### Crystals of space group Pmmm that contain palladium and their mean nearest-neighbour distance and lattice parameter c

The table below lists the mean nearest-neighbour distance and lattice parameter c of 8 crystals of space group Pmmm that contain palladium. All values were calculated with PBE in CP2K.

\begin{tabular}{lrr}
\hline
crystal & mean nearest-neighbour distance (Å) & c (Å) \\
\hline
NiPd3Si8 & 2.43 & 8.089 \\
CsKPdBr4 & 2.82 & 8.058 \\
CoPd3Si8 & 2.40 & 8.024 \\
ZnAl6Pd & 2.75 & 7.768 \\
Pd3Pt3Si2 & 2.73 & 7.688 \\
Co2PdRuSi8 & 2.35 & 7.618 \\
KAgPdBr4 & 2.72 & 7.561 \\
PdPtTe2 & 2.65 & 6.927 \\
\hline
\end{tabular}

The lattice parameter c ranged from 6.927 Å for PdPtTe2 to 8.089 Å for NiPd3Si8. The lattice parameter c did not follow the mean nearest-neighbour distance in any recognizable way among these crystals.